Below are the volume per atom and density of 9 crystals that contain tantalum. They were calculated with PET-OMat-S. The program was UPET 0.3.1. Mean atomic mass comes directly from the formula. The calculations do not produce it.

| crystal | structure | mean atomic mass (u) | volume per atom (Å³) | density (g/cm³) |
|---|---|---|---|---|
| TaFeO4 | Cmm2 | 50.1 | 11.5 | 7.25 |
| TiTaO4 | Pnc2 | 48.8 | 11.4 | 7.13 |
| Ta2MoSiN2 | Amm2 | 85.7 | 13.4 | 10.63 |
| Ta3CN2 | Amm2 | 97.1 | 11.7 | 13.74 |
| TaNb2W3 | P1 | 153.0 | 17.1 | 14.84 |
| TaTeS | F-43m | 113.5 | 24.8 | 7.59 |
| TiTaRu2 | P4/mmm | 107.7 | 15.3 | 11.72 |
| TaSn | P-3m1 | 149.8 | 24.6 | 10.11 |
| Ta4CN | P31m | 125.0 | 13.7 | 15.13 |

The largest volume per atom belongs to TaTeS. The smallest volume per atom belongs to TiTaO4. Where the volume per atom is larger, the mean atomic mass is usually higher too. TaTeS and TaNb2W3 go against this tendency. The volume per atom of TaTeS is larger, at 24.8 Å³ against 17.1 Å³. Yet its mean atomic mass is lower, at 113.5 u against 153.0 u.